Calculations with PBEsol in Quantum ESPRESSO 7.5 have now been completed for 17 films that contain nitrogen, and the table presents the resulting ionisation energy, band gap, surface energy and electron affinity.

| crystal | crystal structure | film | ionisation energy (eV) | band gap (eV) | surface energy (J/m²) | electron affinity (eV) |
|---|---|---|---|---|---|---|
| Sc2AlN3(001) | Immm | 9.2 Å | 3.352 | 0.858 | 2.779 | 2.5 |
| Sc4AlInN6(010) | C2/m | 9.4 Å | 3.570 | 0.943 | 2.666 | 2.6 |
| Al2GaN3(100) | Cmc2_1 | 9.4 Å | 5.916 | 2.639 | 2.433 | 3.3 |
| GaPN2O(010) | Cm | 13.2 Å | 7.226 | 2.872 | 2.153 | 4.4 |
| Ta3N5(001) | Cmcm | 15.4 Å | 4.763 | 1.178 | 1.929 | 3.6 |
| TaNO(001) | P2_1/c | 10.2 Å | 6.969 | 1.802 | 1.894 | 5.2 |
| GaInN2(100) | Pmn2_1 | 10.0 Å | 5.515 | 0.826 | 1.422 | 4.7 |
| AlB2N3(11-20) | P3m1 | 8.2 Å | 5.329 | 2.263 | 1.313 | 3.1 |
| NaGeNO(100) | Pca2_1 | 14.0 Å | 5.585 | 2.341 | 1.077 | 3.2 |
| CaLiN(010) | Pnma | 7.3 Å | 3.055 | 0.755 | 1.047 | 2.3 |
| Y2ScInN4(110) | P4mm | 7.1 Å | 3.550 | 1.033 | 1.020 | 2.5 |
| YSc2InN4(100) | I-4m2 | 4.6 Å | 3.616 | 0.976 | 0.998 | 2.6 |
| Li4HN(001) | I4_1/a | 9.8 Å | 2.446 | 1.014 | 0.880 | 1.4 |
| Ca3BN3(110) | P4/mmm | 10.0 Å | 2.803 | 0.751 | 0.661 | 2.1 |
| NaLiH4N2(010) | Fdd2 | 10.5 Å | 3.998 | 2.324 | 0.211 | 1.7 |
| NaNO2(100) | Imm2 | 3.5 Å | 5.737 | 2.829 | 0.155 | 2.9 |
| KH2N(100) | P4_2/ncm | 9.9 Å | 3.689 | 2.057 | 0.111 | 1.6 |

The band gap ranges from 0.751 eV for Ca3BN3(110) to 2.872 eV for GaPN2O(010). On the whole, ionisation energy and band gap move in the same direction across the table, although individual crystals depart from this.

One departure from the trend concerns GaInN2(100) and Y2ScInN4(110). With an ionisation energy of 5.515 eV, GaInN2(100) lies above Y2ScInN4(110) at 3.550 eV, but its band gap, 0.826 eV, is smaller than that of Y2ScInN4(110), 1.033 eV. The tendency is not followed by Sc2AlN3(001) and Li4HN(001) either. For Sc2AlN3(001) the ionisation energy is 3.352 eV and for Li4HN(001) it is 2.446 eV, so that Sc2AlN3(001) has the higher ionisation energy. Its band gap, however, is smaller: 0.858 eV for Sc2AlN3(001) against 1.014 eV for Li4HN(001). Averaged over the 4 crystals that contain oxygen, the band gap is 2.461 eV. For the remaining crystals the mean is 1.355 eV. For GaInN2(100) and NaGeNO(100), the ionisation energies agree closely, at 5.515 eV and 5.585 eV, whereas the band gaps, 0.826 eV and 2.341 eV, are clearly distinct.